The mean nearest-neighbour distance, density and formation energy of 9 crystals that contain selenium are given below. Each value is a calculated result. The calculations used PET-MAD-S 1.6 in UPET.

| crystal | structure | mean nearest-neighbour distance (Å) | density (g/cm³) | formation energy (eV/atom) |
|---|---|---|---|---|
| Al2SeS | Pmn2_1 | 2.369 | 2.8 | -0.8661 |
| Cd6TeSe2S3 | P4/mmm | 2.756 | 6.5 | -0.6157 |
| Mg2Ge2SeC2S | Fmm2 | 2.125 | 3.9 | -0.0860 |
| Ta3NbGe2Se2 | C2 | 2.614 | 11.1 | -0.4439 |
| Cd3SeS2 | C2/m | 2.713 | 6.3 | -0.7153 |
| SnPbTeSe | R3m | 3.090 | 7.1 | -0.4677 |
| Pb4Se3S | Imma | 3.029 | 7.9 | -0.6858 |
| Cd3PbSeS3 | P3m1 | 2.598 | 5.3 | -0.7129 |
| Zn3Hg3Se2S4 | P3m1 | 2.438 | 6.3 | -0.5601 |

The density mostly grows with the mean nearest-neighbour distance. A few crystals may break this pattern. An exception: Cd6TeSe2S3 has a mean nearest-neighbour distance of 2.756 Å, above the 2.614 Å of Ta3NbGe2Se2. Its density, 6.5 g/cm³, is lower than the 11.1 g/cm³ of Ta3NbGe2Se2. Compare Ta3NbGe2Se2 with Cd3PbSeS3. Their mean nearest-neighbour distances are close, 2.614 Å and 2.598 Å. Their densities are not, 11.1 g/cm³ and 5.3 g/cm³. Of all crystals here, Ta3NbGe2Se2 has the highest density. Its value is 11.1 g/cm³. The lowest density is that of Al2SeS, at 2.8 g/cm³.